### Calculated values of band gaps, crystals of space group I-4m2

This table collects calculated band gaps for 10 crystals of space group I-4m2. The calculations used PBE and were carried out in CP2K 2026.2. The mean atomic mass is computed from the formula and is not an output of the calculations.

```
crystal    mean atomic mass (u)  band gap (eV)
Zn3Se2S                    64.4          1.276
NbAl2Ni                    51.4          0.000
Al2GaN3                    27.6          3.112
LuScAsP                    81.5          0.000
AlGa2As2P                  57.9          1.020
Sc2GaInN4                  41.3          1.543
Hg3Te2S                   148.2          0.000
Al2GaAs3                   58.1          1.071
AlCuPt2                   120.2          0.000
Li2InFeO4                  31.1          1.063
```

Crystals with a larger band gap tend to have a lower mean atomic mass, though not without exception. One exception is Zn3Se2S compared with NbAl2Ni. Its band gap of 1.276 eV exceeds the 0.000 eV of NbAl2Ni, while its mean atomic mass of 64.4 u is higher than the 51.4 u of NbAl2Ni. The 4 crystals that contain gallium have a mean band gap of 1.687 eV, against 0.390 eV for the others.